Computed mean nearest-neighbour distance and density: crystals of three elements

For 18 crystals of three elements, mean nearest-neighbour distance and density were calculated with LDA in SIESTA 5.4.2 and are tabulated below. Mean atomic masses come directly from the formulas, not from the calculations.

| crystal | structure | mean nearest-neighbour distance (Å) | density (g/cm³) | mean atomic mass (u) |
|---|---|---|---|---|
| Na5LiTe6 | P-62m | 3.042 | 4.20 | 74 |
| CuAg5Sn6 | P-3m1 | 2.718 | 8.61 | 110 |
| LiInTe2 | P3m1 | 2.689 | 5.04 | 94 |
| WTeSe | R3m | 2.605 | 9.83 | 130 |
| Al6RhIr5 | P4/mmm | 2.566 | 12.97 | 102 |
| MnNi2Sn | Heusler | 2.549 | 9.47 | 73 |
| ZnFeTe2 | R3m | 2.541 | 6.08 | 94 |
| Pt3Se5S | P3m1 | 2.489 | 9.83 | 112 |
| GaSbP2 | P3m1 | 2.422 | 4.27 | 63 |
| InBSb2 | P3m1 | 2.419 | 6.12 | 92 |
| WMoS4 | Pm | 2.397 | 6.56 | 68 |
| VMoS4 | Pmmn | 2.339 | 4.67 | 46 |
| AgHgN | P-6m2 | 2.125 | 10.05 | 107 |
| HfTi2N3 | C2/c | 2.117 | 8.84 | 53 |
| CuSnO2 | P4/nmm | 2.004 | 6.64 | 54 |
| HfSnO4 | F-43m | 1.913 | 3.44 | 60 |
| TiSnH6 | Fm-3m | 1.857 | 2.74 | 22 |
| SiGe5N8 | Pm | 1.804 | 4.99 | 36 |

Na5LiTe6 shows the largest mean nearest-neighbour distance here (3.042 Å), while SiGe5N8 shows the smallest (1.804 Å). A larger mean nearest-neighbour distance mostly goes with a higher mean atomic mass. Compared with Pt3Se5S, Na5LiTe6 has a larger mean nearest-neighbour distance (3.042 Å, 2.489 Å) and still a lower mean atomic mass (74 u, 112 u).